### Exercise: formation energy and minimum direct gap for crystals of space group R32

The table holds calculated formation energy and minimum direct gap for 7 crystals of space group R32. The method was PBE, and the program was the unnamed code. The mean atomic mass does not come from the calculations. It is found from the formula alone.

<table>
<tr><th>crystal</th><th>formation energy (eV/atom)</th><th>mean atomic mass (u)</th><th>minimum direct gap (eV)</th></tr>
<tr><td>YAlO3</td><td>-3.076</td><td>33</td><td>4.251</td></tr>
<tr><td>LaScAl2O6</td><td>-3.161</td><td>33</td><td>3.808</td></tr>
<tr><td>YGaO3</td><td>-2.549</td><td>41</td><td>3.188</td></tr>
<tr><td>YInO3</td><td>-2.500</td><td>50</td><td>2.721</td></tr>
<tr><td>RbLiTa2O6</td><td>-2.549</td><td>55</td><td>2.330</td></tr>
<tr><td>SrGeO3</td><td>-1.941</td><td>42</td><td>1.573</td></tr>
<tr><td>YTlO3</td><td>-2.042</td><td>68</td><td>1.280</td></tr>
</table>

SrGeO3 has the highest formation energy in the table, -1.941 eV/atom. The lowest formation energy belongs to LaScAl2O6, with -3.161 eV/atom. There is a trend. A higher formation energy tends to go with a smaller minimum direct gap.

The trend fails for YAlO3 and LaScAl2O6. Their formation energy values are -3.076 eV/atom and -3.161 eV/atom. Their minimum direct gap values are 4.251 eV and 3.808 eV. The minimum direct gap of YAlO3 is larger, although its formation energy is higher. Going down the group in YAlO3 -3.076 eV/atom, YGaO3 -2.549 eV/atom, YInO3 -2.500 eV/atom, YTlO3 -2.042 eV/atom, the formation energy rises step by step.